Computed net spin moment per atom and work function for films with (110) faces

The data set covers 10 films with (110) faces. For each of them it gives the net spin moment per atom and work function, calculated with PBE using Quantum ESPRESSO 7.5.

\begin{tabular}{lrrrr}
\hline
crystal & crystal structure & film & net moment per atom (μB) & work function (eV) \\
\hline
TiAlFe2(110) & – & 8 Å, Ti at the surface & 0.3 & 4.822 \\
TiTaCoRu(110) & P4mm & 8.7 Å & 0.1 & 4.445 \\
ZrTiCu2(110) & P4/mmm & 4.4 Å & 0.4 & 3.796 \\
MnInNi2(110) & Heusler & 8.6 Å & 1.1 & 4.447 \\
NiMoSi(110) & half-Heusler & 9.9 Å & 0.3 & 4.765 \\
Mg2Fe3Rh5(110) & – & 11 Å, Mg at the surface & 1.4 & 4.161 \\
LiCoO2(110) & P4/mmm & 6.3 Å & 0.6 & 4.666 \\
Mn2NiAu(110) & P4/mmm & 6.3 Å & 2.2 & 4.463 \\
HfCoSi(110) & half-Heusler & 6.1 Å & 0.0 & 4.033 \\
FeRu2Si(110) & Heusler & 8.3 Å & 0.9 & 4.743 \\
\hline
\end{tabular}

No clear connection between work function and net spin moment per atom can be seen in these data.